# Calculated maximum shift of a host atom and outward shift of the neighbours for aluminium vacancies in crystals that contain arsenic

The table lists 10 aluminium vacancies in crystals that contain arsenic with their maximum shift of a host atom and outward shift of the neighbours, calculated with GFN1-xTB in tblite 0.8.0.

| crystal | crystal structure | defect | max. shift of a host atom (Å) | mean outward shift of neighbours (Å) |
|---|---|---|---|---|
| Al5SbAs3P | Cm | Al vacancy (next to 1 As, 1 P and 2 Sb), cell of 29 atoms | 0.690 | -0.35 |
| AlGa3SbAs3 | Pm | Al vacancy, cell of 31 atoms | 0.855 | -0.26 |
| Al5GaAs6 | Pmm2 | Al vacancy (site 1 of 3), cell of 23 atoms | 0.294 | -0.24 |
| Al6SbAs4P | C222 | Al vacancy (next to 4 As), cell of 23 atoms | 0.238 | -0.17 |
| AlGa2As2P | I-4m2 | Al vacancy, cell of 29 atoms | 0.148 | -0.15 |
| Al2Ga2As3P | Cm | Al vacancy (next to 4 As), cell of 31 atoms | 0.156 | -0.14 |
| Al5As2P3 | R3m | Al vacancy (site 2 of 5), cell of 29 atoms | 0.165 | -0.14 |
| Ga3AlAs4 | P-43m | Al vacancy, cell of 63 atoms | 0.102 | -0.10 |
| AlGa2As3 | P3m1 | Al vacancy (site 1 of 2), cell of 35 atoms | 0.165 | -0.10 |
| Al2GaAs2P | P3m1 | Al vacancy (next to 1 As and 3 P), cell of 23 atoms | 0.175 | -0.06 |

The maximum shift of a host atom and the outward shift of the neighbours tend to move in opposite directions: a larger maximum shift of a host atom usually means a smaller outward shift of the neighbours. The Al vacancy in Al2GaAs2P and the Al vacancy in AlGa2As2P go against this tendency: the Al vacancy in Al2GaAs2P has the larger maximum shift of a host atom (0.175 Å against 0.148 Å), yet its outward shift of the neighbours, -0.06 Å, is larger than that of the Al vacancy in AlGa2As2P, -0.15 Å. Of all entries, the Al vacancy in AlGa3SbAs3 has the largest maximum shift of a host atom (0.855 Å) and the Al vacancy in Ga3AlAs4 has the smallest (0.102 Å).